For this sheet I ran HSE06 calculations in VASP 6.6.1 on 9 crystals that contain sulfur. The table gives the resulting band gaps. The geometries come from a prior relaxation with PBEsol. The column of mean atomic mass needs no calculation, since the formula determines it. These results say nothing about whether each crystal can be made. A few exist only on paper.

```
crystal        structure  mean atomic mass (u)  band gap (eV)
Na2SO4              Fddd                 20.29            7.0
Be3Cd3Se5S          P3m1                 65.93            2.1
ZnBeS2              P3m1                 34.63            4.2
TiP2S6              Fdd2                 33.58            2.4
CsNbS3              Amm2                 64.40            1.7
Zn3SnSe2S2          Cmm2                 67.11            1.0
HgSnS2            P4/mmm                 95.86            0.0
Mg8Hg4TeSe4S7       P3m1                 69.36            1.6
SnSO               P2_13                 55.59            0.9
```

Crystals with a higher mean atomic mass mostly have a smaller band gap. The tendency does not hold for Be3Cd3Se5S and SnSO: although the mean atomic mass of Be3Cd3Se5S (65.93 u) is higher than that of SnSO (55.59 u), the band gap of Be3Cd3Se5S (2.1 eV) is larger than that of SnSO (0.9 eV). I average the band gap separately: 0.6 eV for the 3 crystals that contain tin, and 3.2 eV for the rest.